# Lattice parameter a and band gap of crystals of space group R3m that contain fluorine

All values in the following table come from PBE+D3(BJ) calculations in VASP and give the lattice parameter a and band gap of 10 crystals of space group R3m that contain fluorine.

```
crystal   a (Å)  band gap (eV)
YAgI2F2    4.22           0.95
KYI2F2     4.19           0.45
LiYI2F2    4.12           1.45
LiYH2F2    3.79           3.48
LiLaH2F2   3.78           2.56
AuBiH2F2   3.49           0.00
ErAuH2F2   3.46           0.00
LuAuH2F2   3.45           0.00
InAgNF     3.42           0.00
InAuNF     3.34           0.00
```

Crystals with a larger band gap mostly have a larger lattice parameter a as well, although the trend is not strict. The tendency does not hold for LiYH2F2 and YAgI2F2. Although the band gap of LiYH2F2 is larger (3.48 eV against 0.95 eV), its lattice parameter a is smaller than that of YAgI2F2 (3.79 Å against 4.22 Å). If we separate out the 3 crystals that contain lithium, their mean band gap is 2.50 eV, against 0.20 eV for the remainder of the table.